# Table of volume per atom and minimum direct gap for crystals that contain selenium

For each of 14 crystals that contain selenium, the table records the volume per atom and minimum direct gap as calculated with PBEsol in Quantum ESPRESSO. Whether every one of these crystals can actually be made is not shown by such calculations. Some are known only on paper.

| crystal | volume per atom (Å³) | minimum direct gap (eV) |
|---|---|---|
| Mg3Zn2Se5 (Immm) | 19.5 | 0.43 |
| IrSbSe (Pca2_1) | 19.7 | 1.22 |
| Al2CuAuSe4 (I-4) | 22.5 | 0.52 |
| Zn2HgSe2S (I-4m2) | 23.2 | 0.35 |
| ZnHgSeS (P3m1) | 23.7 | 0.18 |
| Ca2SeS (R-3m) | 23.8 | 2.77 |
| ZnCd3Se2S2 (Cm) | 25.0 | 0.83 |
| Sc2GeTe2Se2 (Imm2) | 25.4 | 0.20 |
| Cd2HgSeS2 (Imm2) | 26.1 | 0.17 |
| Tl3AsSe2S (Cm) | 27.0 | 0.32 |
| Ta2Se5 (Pmmn) | 30.9 | 0.85 |
| Cd6Te5Se (P3m1) | 33.3 | 0.37 |
| CdPbTeSe (P3m1) | 36.7 | 1.27 |
| CsNaSe (half-Heusler) | 38.7 | 2.01 |

The volume per atom and the minimum direct gap show no clear relation in this table. Splitting the table gives a mean volume per atom of 31.8 Å³ for the 3 crystals that contain tellurium and of 25.5 Å³ for all others. In this table the largest volume per atom belongs to CsNaSe (38.7 Å³) and the smallest to Mg3Zn2Se5 (19.5 Å³). Close agreement in volume per atom between ZnHgSeS and Ca2SeS (23.7 Å³ against 23.8 Å³) is not matched in minimum direct gap, where the values are 0.18 eV and 2.77 eV.